### Computed density and mean nearest-neighbour distance for crystals of space group Pmmm that contain copper

I computed the density and mean nearest-neighbour distance for 13 crystals of space group Pmmm that contain copper with MACE-MPA-0, using MACE, and collect the results in the following table. The column of mean atomic mass needs no calculation, since the formula determines it.

| crystal | mean atomic mass (u) | density (g/cm³) | mean nearest-neighbour distance (Å) |
|---|---|---|---|
| NiCu2Pd3Sn2 | 92.8 | 10.09 | 2.727 |
| CoCu3 | 62.4 | 8.86 | 2.500 |
| ZnCu3 | 64.0 | 8.51 | 2.584 |
| CuPd2Sn | 98.8 | 10.27 | 2.773 |
| Mg2ZnCuO4 | 30.2 | 5.12 | 2.120 |
| Ni5Cu4Pd3Sn4 | 83.9 | 9.73 | 2.689 |
| GaCu3 | 65.1 | 8.48 | 2.584 |
| TiCoCuPt | 91.4 | 11.43 | 2.602 |
| CuPt3 | 162.2 | 18.19 | 2.699 |
| ZnAlCuAs2 | 61.2 | 4.91 | 2.572 |
| AlCuIr | 94.2 | 9.49 | 2.459 |
| Ba2LaCu3O7 | 55.1 | 6.42 | 2.127 |
| Ba2YCu3O7 | 51.2 | 6.18 | 2.100 |

- I find the largest mean nearest-neighbour distance for CuPd2Sn (2.773 Å) and the smallest for Ba2YCu3O7 (2.100 Å).
- Crystals with a larger mean nearest-neighbour distance mostly have a higher mean atomic mass as well.
- The tendency does not hold for ZnCu3 and AlCuIr: although the mean nearest-neighbour distance of ZnCu3 (2.584 Å) is larger than that of AlCuIr (2.459 Å), the mean atomic mass of ZnCu3 (64.0 u) is lower than that of AlCuIr (94.2 u).
- Although Ni5Cu4Pd3Sn4 and CuPt3 have nearly equal mean nearest-neighbour distances, 2.689 Å and 2.699 Å, their mean atomic masses of 83.9 u and 162.2 u are clearly different.